### Crystals that contain oxygen: band gaps

9 crystals that contain oxygen were calculated with SCAN in VASP. The table gives their band gaps. All geometries come from a prior relaxation with r2SCAN. The mean atomic mass is derived from the composition alone, not from the calculations.

```
crystal	structure	mean atomic mass (u)	band gap (eV)
HfTi2SiO8	C2/m	36	2.194
RbAsO2	Pbcm	48	4.229
MgHfAl2O6	R32	35	4.341
BiPO4	Cmcm	51	4.133
W3MoO12	I4mm	52	0.594
Ta2O5	Pbam	63	3.417
Cr2CoO4	spinel	32	1.835
LuY2ScO6	I-42m	49	2.137
TiWO4	Pc	49	0.000
```

The band gap ranges from 0.000 eV for TiWO4 to 4.341 eV for MgHfAl2O6. Mean atomic mass and band gap look unrelated across these entries.